Values: density of states near the Fermi level and work function of 7 films with (100) faces, obtained from PBE calculations run in CP2K. Before these calculations, the structures were relaxed using PBEsol.

| crystal | crystal structure | film | DOS within 0.2 eV of the Fermi level (states/eV per atom) | work function (eV) |
|---|---|---|---|---|
| CaMnSi(100) | P4/nmm | 7.8 Å | 0.52 | 3.32 |
| ZrTiSi2(100) | P2_1/m | 10.3 Å | 0.57 | 3.66 |
| TiTaSi2(100) | Immm | 3.5 Å | 0.88 | 3.76 |
| Zr2SiGe(100) | Pmn2_1 | 5.7 Å | 0.41 | 3.83 |
| Hf2SiC(100) | Pmn2_1 | 9.6 Å | 0.38 | 4.06 |
| CuAu(100) | Pmmn | 8.4 Å | 0.35 | 4.79 |
| CoNi2Si6(100) | I4/mmm | 7.6 Å | 0.26 | 4.96 |

Where the density of states near the Fermi level is higher, the work function tends to be smaller. TiTaSi2(100) goes against this: its density of states near the Fermi level is higher than that of CaMnSi(100) (0.88 states/eV per atom against 0.52 states/eV per atom), yet its work function is larger (3.76 eV against 3.32 eV). The largest work function belongs to CoNi2Si6(100) (4.96 eV), the smallest to CaMnSi(100) (3.32 eV).